**Results for point defects in crystals that contain indium, distance to the site's neighbours and maximum gap near the Fermi level**

Below are distance to the site's neighbours and maximum gap near the Fermi level for 12 point defects in crystals that contain indium. Every value comes from r2SCAN calculations done in VASP 6.6.1.

```
crystal	crystal structure	defect	mean distance to neighbours (Å)	max. gap near the Fermi level (eV)
InAs	zinc blende	Te-doped, cell of 32 atoms	2.819	0.36
InP	zinc blende	Te-doped, cell of 32 atoms	2.744	0.79
ScInO3	R-3	12.5% Sn	2.152	3.25
InAlSb2	P-4m2	Ge-doped, cell of 32 atoms	2.557	0.94
GaInO3	R32	Zn-doped, cell of 40 atoms	2.136	2.26
InSe	–	Sn-doped, sheet, cell of 32 atoms	2.794	1.13
AlIn3N4	Pm	O-doped, cell of 32 atoms	2.139	0.56
Al2GaIn2P5	Cm	Mg-doped, cell of 30 atoms	2.504	1.86
AgInTe2	I-42d	I-doped, cell of 32 atoms	3.064	0.47
Al2In3As5	Cm	P-doped, cell of 30 atoms	2.515	1.01
InBO3	R-3c	25% Si	1.585	2.61
Al2GaInN4	I-4	Zn-doped, cell of 32 atoms	2.010	1.75
```

At the top of the range sits ScInO3 with 12.5% Sn, with a maximum gap near the Fermi level of 3.25 eV. Te-doped InAs is at the bottom with 0.36 eV. As a rule, though with exceptions, the maximum gap near the Fermi level is smaller in crystals whose distance to the site's neighbours is larger. Not every pair follows the tendency. The distance to the site's neighbours of Sn-doped InSe is larger than that of O-doped AlIn3N4 (2.794 Å versus 2.139 Å), while its maximum gap near the Fermi level of 1.13 eV is larger than the 0.56 eV of O-doped AlIn3N4.